### Calculated degree of spin polarisation near the Fermi level, density of states near the Fermi level and maximum atomic spin moment of crystals of three elements

For 14 crystals of three elements we calculated the degree of spin polarisation near the Fermi level, density of states near the Fermi level and maximum atomic spin moment with TPSS, running VASP 6.6.1, and the results are summarised below. The mean atomic mass column is derived from the formula and is not a result of the runs.

| crystal | structure | mean atomic mass (u) | degree of spin polarisation (%) | DOS within 0.2 eV of the Fermi level (states/eV per atom) | max. spin moment of an atom (μB) |
|---|---|---|---|---|---|
| CoNiSi2 | Pmm2 | 43.4 | 22.1 | 0.3 | 0.4 |
| SrCo2P2 | I4/mmm | 53.5 | 34.4 | 0.6 | 0.4 |
| VBeFe2 | Heusler | 42.9 | 72.8 | 0.8 | 0.6 |
| Co3Rh3W2 | Amm2 | 106.7 | 17.0 | 0.6 | 0.8 |
| Co3Ir3W2 | Amm2 | 140.1 | 2.9 | 0.6 | 0.8 |
| FeNiP | P-62m | 48.5 | 64.9 | 0.6 | 1.4 |
| CeVO3 | cubic perovskite | 47.8 | 90.6 | 1.6 | 1.6 |
| FeNiAs | P-62m | 63.2 | 36.3 | 0.9 | 2.1 |
| MnNiP | P-62m | 48.2 | 56.8 | 0.6 | 2.4 |
| Mn2CoNi | P4/mmm | 56.9 | 54.9 | 0.7 | 3.3 |
| MnAlNi2 | Heusler | 49.8 | 36.4 | 0.7 | 3.4 |
| Mn2CoPd | P4/mmm | 68.8 | 59.7 | 0.5 | 3.5 |
| MnGaPt2 | Heusler | 128.7 | 17.4 | 0.5 | 3.8 |
| MnRh2Sn | Heusler | 94.9 | 23.1 | 0.4 | 3.8 |

Crystals with a higher mean atomic mass tend to have a lower degree of spin polarisation near the Fermi level. Compare Mn2CoPd and CoNiSi2: 68.8 u against 43.4 u for the mean atomic mass, but 59.7 % against 22.1 % for the degree of spin polarisation near the Fermi level, so the degree of spin polarisation near the Fermi level of Mn2CoPd is higher despite its higher mean atomic mass.